## Table of mean nearest-neighbour distance, density and band gap for crystals that contain selenium

For 16 crystals that contain selenium the calculated mean nearest-neighbour distance, density and band gap are given below. The calculations used r2SCAN+D4 and were run in the unnamed code. The mean atomic mass is fixed by the formula and is not an output of the calculations.

| crystal | mean atomic mass (u) | mean nearest-neighbour distance (Å) | density (g/cm³) | band gap (eV) |
|---|---|---|---|---|
| Hg5TeSe4 (I-4m2) | 144.6 | 2.69 | 7.92 | 0.0 |
| CdSe (P6_3mc) | 95.7 | 2.65 | 5.57 | 1.1 |
| InSe (P6_3/mmc) | 96.9 | 2.65 | 5.37 | 0.9 |
| In4TeSe2S (Pm) | 97.1 | 2.63 | 5.24 | 0.9 |
| ZnCdSe2 (P-4m2) | 83.9 | 2.62 | 5.79 | 1.4 |
| In4Se3S (Pm) | 91.0 | 2.60 | 5.20 | 1.0 |
| Mg2Cd3Se5 (I-4m2) | 78.1 | 2.60 | 4.72 | 1.8 |
| Cd8TeSe3S4 (Pm) | 87.0 | 2.58 | 5.26 | 0.7 |
| Cd2SeS (I-42d) | 84.0 | 2.57 | 5.21 | 1.3 |
| Bi4TeSeO4 (Cmmm) | 110.6 | 2.53 | 9.53 | 0.5 |
| Ga2Ag2Se3S (P3m1) | 78.0 | 2.51 | 5.43 | 0.0 |
| In2Se2S (Imm2) | 83.9 | 2.49 | 4.92 | 1.2 |
| Mg2SeS (I-42d) | 39.9 | 2.48 | 2.74 | 3.7 |
| Al3InSe4 (P1) | 64.0 | 2.46 | 3.94 | 1.7 |
| Zn8TeSe3S4 (Pm) | 63.5 | 2.37 | 4.90 | 1.3 |
| CsSe2O6 (Fd-3m) | 43.0 | 1.98 | 5.50 | 0.0 |

Broadly, a higher mean atomic mass comes with a larger mean nearest-neighbour distance in this table, although the pattern is not strict. The tendency does not hold for Bi4TeSeO4 and ZnCdSe2. Although Bi4TeSeO4 has the higher mean atomic mass, 110.6 u compared with 83.9 u, its mean nearest-neighbour distance of 2.53 Å is smaller than the 2.62 Å of ZnCdSe2. The largest mean nearest-neighbour distance in the table belongs to Hg5TeSe4 (2.69 Å), the smallest to CsSe2O6 (1.98 Å).